Results for crystals that contain selenium: band gaps

The unnamed code was used with PBE0 to calculate the band gaps of 12 crystals that contain selenium. The table gives the results. Relaxation of the structures was done first, with PBE+D3(BJ). The mean atomic mass was worked out from the formula. The calculations did not produce it.

```
crystal	structure	band gap (eV)	mean atomic mass (u)
ZrPtSe4	P2/m	1.0	100
WMo3Se8	P-6m2	1.9	92
GaSe	P-6m2	2.3	74
GaInSeS	R3m	2.1	74
Ga3In5Te2Se2S4	P3m1	1.2	83
GaIn3TeSe3	P3m1	1.8	97
AlGa2In9Te3Se9	P31m	1.8	96
Al2GaIn9Te3Se9	P31m	1.9	94
In4SeS3	R3m	1.9	79
SnSeS	P2/m	2.1	77
In4TeSeS2	P3m1	1.5	91
AlIn3TeSe3	P3m1	2.0	92
```

Crystals with a larger band gap mostly have a lower mean atomic mass. Check Al2GaIn9Te3Se9 and Ga3In5Te2Se2S4 for yourself. Al2GaIn9Te3Se9 has the larger band gap (1.9 eV, against 1.2 eV for Ga3In5Te2Se2S4), yet its mean atomic mass (94 u) is higher than that of Ga3In5Te2Se2S4 (83 u). The tendency fails for AlIn3TeSe3 and In4SeS3 too. With 2.0 eV against 1.9 eV, AlIn3TeSe3 has the larger band gap. Its mean atomic mass, 92 u, is higher than the 79 u found for In4SeS3.